The table lists the elastic constant C11, transverse speed of sound, maximum zone-centre phonon frequency without LO shift and minimum optical phonon frequency of 9 crystals of three elements, calculated with rev-vdW-DF2 in CP2K.

```
crystal           structure  C11 (GPa)  transverse speed of sound (km/s)  max. phonon at Γ, no LO shift (cm⁻¹)  min. optical phonon at Γ (cm⁻¹)
ZrTiC2               P4/mmm     454.10                             5.407                                638.97                            240.2
TiAlC2               P4/mmm     380.79                             5.185                                602.03                            202.8
TaW2Mo                F-43m     473.77                             2.743                                227.81                            170.3
Li2AlAg               F-43m      65.79                             2.654                                389.97                            170.1
SrTaO3     cubic perovskite     390.98                             3.319                                610.34                            103.6
SrSnO3     cubic perovskite     265.31                             3.864                                631.58                             53.5
Si3Ge5Pb2             I-4m2      97.63                             2.379                                355.67                             29.1
Cd5Te4Se             I4/mmm      79.75                             1.804                                135.91                             25.8
Sn5Te4Se             I4/mmm      76.88                             2.133                                124.66                            -62.5
```

In terms of transverse speed of sound, ZrTiC2 (5.407 km/s) and Cd5Te4Se (1.804 km/s) mark the two ends of the range. Maximum zone-centre phonon frequency without LO shift and transverse speed of sound broadly go together in this set, with a higher maximum zone-centre phonon frequency without LO shift usually matched by a higher transverse speed of sound. The tendency does not hold for Li2AlAg compared with TaW2Mo. Although the maximum zone-centre phonon frequency without LO shift of Li2AlAg is higher, 389.97 cm⁻¹ as opposed to 227.81 cm⁻¹, its transverse speed of sound of 2.654 km/s is lower than the 2.743 km/s of TaW2Mo. TiAlC2 (maximum zone-centre phonon frequency without LO shift 602.03 cm⁻¹, transverse speed of sound 5.185 km/s) and SrTaO3 (maximum zone-centre phonon frequency without LO shift 610.34 cm⁻¹, transverse speed of sound 3.319 km/s) are nearly matched in the first property and distinct in the second.

The phonon frequencies are tabulated with imaginary values shown as negative numbers. Any negative entry therefore signals that the structure, as given, is not stable.